For 17 crystals of three elements, we collect here the Poisson's ratio, Grüneisen parameter, transverse speed of sound and shear modulus as calculated with PBEsol using Quantum ESPRESSO 7.5.

| crystal | structure | Poisson's ratio | Grüneisen parameter at 300 K | transverse speed of sound (km/s) | shear modulus (GPa) |
|---|---|---|---|---|---|
| TaV2B6 | R-3m | 0.19 | 1.609 | 5.5 | 233.44 |
| TiNbC2 | P4/mmm | 0.21 | 1.717 | 5.7 | 210.90 |
| NaAlGe | half-Heusler | 0.22 | 1.367 | 3.2 | 33.59 |
| Si3GeO8 | Cmmm | 0.22 | 1.236 | 6.3 | 187.04 |
| RbMgF3 | cubic perovskite | 0.24 | 1.540 | 3.3 | 45.70 |
| HfAlB4 | Pmmm | 0.24 | 1.756 | 4.4 | 146.66 |
| LiYTe2 | R-3m | 0.25 | 1.581 | 2.0 | 22.32 |
| Y3Mg2Tl | P-3m1 | 0.27 | 1.360 | 2.3 | 28.24 |
| Sn3PbSe4 | Pm-3m | 0.27 | 2.610 | 2.1 | 30.34 |
| Zn3BeSe4 | P-43m | 0.29 | 0.841 | 2.5 | 33.12 |
| NaAlSi | P4/nmm | 0.29 | 1.306 | 3.1 | 20.02 |
| HfGeO4 | I4_1md | 0.30 | 0.983 | 3.6 | 100.69 |
| ScAl3N4 | Cm | 0.30 | 0.704 | 4.9 | 81.00 |
| TiAlN2 | P-4m2 | 0.32 | 0.844 | 4.7 | 83.36 |
| CaPbF4 | P4/mmm | 0.33 | 2.097 | 2.3 | 31.00 |
| Cu6AuPd | Fm-3m | 0.34 | 2.188 | 2.4 | 66.10 |
| Cd3HgSe4 | P-43m | 0.37 | 0.383 | 1.5 | 14.64 |

The transverse speed of sound spans from 1.5 km/s for Cd3HgSe4 up to 6.3 km/s for Si3GeO8. There is a general trend for the transverse speed of sound to be higher where the shear modulus is higher. Not every crystal follows this pattern. Compare CaPbF4 and NaAlSi, whose shear modulus values are 31.00 GPa and 20.02 GPa, respectively. Although the shear modulus of CaPbF4 is higher, its transverse speed of sound (2.3 km/s) is lower than that of NaAlSi (3.1 km/s). We see a further exception when comparing TaV2B6 with Si3GeO8. The shear modulus is higher for TaV2B6 than for Si3GeO8 (233.44 GPa and 187.04 GPa), whereas the transverse speed of sound of TaV2B6, 5.5 km/s, is lower than the 6.3 km/s of Si3GeO8. Of the crystals in the table, 3 contain selenium. Their mean transverse speed of sound is 2.0 km/s, against 3.8 km/s for the others.